The table lists the mean nearest-neighbour distance, estimated Vickers hardness and Debye temperature of 19 crystals of four elements, calculated with SevenNet-l3i5 in SevenNet.

| crystal | mean nearest-neighbour distance (Å) | estimated Vickers hardness (GPa) | elastic Debye temperature (K) |
|---|---|---|---|
| Al3Ga3PN5 (P1) | 1.9554 | 10.8 | 580.42 |
| SiGeSnN4 (I2_12_12_1) | 1.8170 | 11.7 | 550.15 |
| AlGaInN3 (P2_1) | 1.9606 | 12.1 | 541.02 |
| Si3GeSn2N8 (Pm) | 1.8046 | 8.7 | 502.53 |
| AlGa2P2N (Imm2) | 2.1700 | 5.9 | 407.05 |
| Al3InAs3P (Amm2) | 2.4601 | 4.8 | 329.51 |
| Al10GaInAs12 (Amm2) | 2.4894 | 4.6 | 322.37 |
| AlInAsP (P3m1) | 2.4672 | 4.9 | 317.85 |
| Al5GaSbAs5 (Pm) | 2.5061 | 4.4 | 310.58 |
| Ga4SbAsP2 (I-4) | 2.4417 | 5.0 | 304.96 |
| Al2In4As3P3 (P3m1) | 2.5322 | 4.5 | 291.50 |
| Al3BSb2As2 (Pmm2) | 2.4426 | 3.8 | 283.58 |
| In7SbAs2P4 (Cm) | 2.6156 | 4.0 | 248.93 |
| Al5GaSb5As (Pm) | 2.6341 | 2.7 | 223.63 |
| GaIn3As2N2 (Pm) | 2.2448 | 2.8 | 214.63 |
| Ga6InSb5P2 (R3m) | 2.5623 | 3.0 | 214.51 |
| In6Sb3AsP2 (Pmm2) | 2.6978 | 2.9 | 200.86 |
| AlGa2In2Sb5 (Imm2) | 2.7265 | 2.4 | 181.80 |
| In8Sb6AsP (Imm2) | 2.7546 | 2.2 | 171.94 |

The estimated Vickers hardness is mostly higher where the Debye temperature is higher, though not in every case. The tendency does not hold for Al10GaInAs12 and Ga4SbAsP2. The Debye temperature of Al10GaInAs12 is higher, 322.37 K against 304.96 K, but its estimated Vickers hardness, 4.6 GPa, is lower than that of Ga4SbAsP2, 5.0 GPa.

At 12.1 GPa, the estimated Vickers hardness of AlGaInN3 is the highest in the set. That of In8Sb6AsP, 2.2 GPa, is the lowest. Averaged over the 6 crystals that contain nitrogen, the estimated Vickers hardness is 8.7 GPa, against 3.8 GPa for the rest.